# Outward shift of the neighbours, maximum shift of a host atom and defect formation energy of point defects in crystals that contain nitrogen

Here we compare 10 point defects in crystals that contain nitrogen. For each one the table gives the outward shift of the neighbours, maximum shift of a host atom and defect formation energy. The values come from MACE-MPA-0+D3(BJ) calculations in MACE 0.3.16.

| crystal | crystal structure | defect | mean outward shift of neighbours (Å) | max. shift of a host atom (Å) | defect formation energy (eV) |
|---|---|---|---|---|---|
| Ge3Sn3N8 | R-3m | Ge-on-Sn antisite, cell of 28 atoms | -0.10 | 0.10 | -0.3 |
| Al2Ga3InN6 | P3m1 | N vacancy (site 4 of 6), cell of 35 atoms | -0.08 | 0.11 | 3.9 |
| AlN | wurtzite | N vacancy, cell of 47 atoms | -0.08 | 0.09 | 5.6 |
| Cu3N | ReO3 type | Cu vacancy, cell of 31 atoms | -0.02 | 0.14 | 0.8 |
| Si3Ge3N8 | R3 | N vacancy (next to 3 Si), cell of 27 atoms | -0.01 | 0.16 | 4.6 |
| ScAl2In3N6 | P3m1 | In vacancy (site 2 of 3), cell of 35 atoms | 0.02 | 0.22 | 5.7 |
| Al3BN4 | P-42m | Al vacancy (site 1 of 2), +2.4% biaxial strain in the (001) plane, cell of 31 atoms | 0.17 | 0.21 | 6.6 |
| AlBN2 | Cm | B vacancy (site 2 of 3), cell of 35 atoms | 0.18 | 0.27 | 5.2 |
| B4PN3 | P-43m | P-on-N antisite, cell of 64 atoms | 0.23 | 0.24 | 2.5 |
| ZnAl6SiN8 | Pm | Zn-on-N antisite (site 5 of 6), cell of 32 atoms | 0.33 | 0.42 | 8.7 |

The Ge-on-Sn antisite in Ge3Sn3N8 shows the smallest outward shift of the neighbours, -0.10 Å. The Zn-on-N antisite in ZnAl6SiN8 shows the largest, 0.33 Å. The outward shift of the neighbours and the maximum shift of a host atom tend to rise together. A larger outward shift of the neighbours usually goes with a larger maximum shift of a host atom. An exception is the N vacancy in AlN against the Ge-on-Sn antisite in Ge3Sn3N8: the N vacancy in AlN has the larger outward shift of the neighbours of the two (-0.08 Å against -0.10 Å), yet its maximum shift of a host atom of 0.09 Å is smaller than that of the Ge-on-Sn antisite in Ge3Sn3N8 (0.10 Å).

The defects have no charge, and their energies assume exchange of atoms with the pure elements.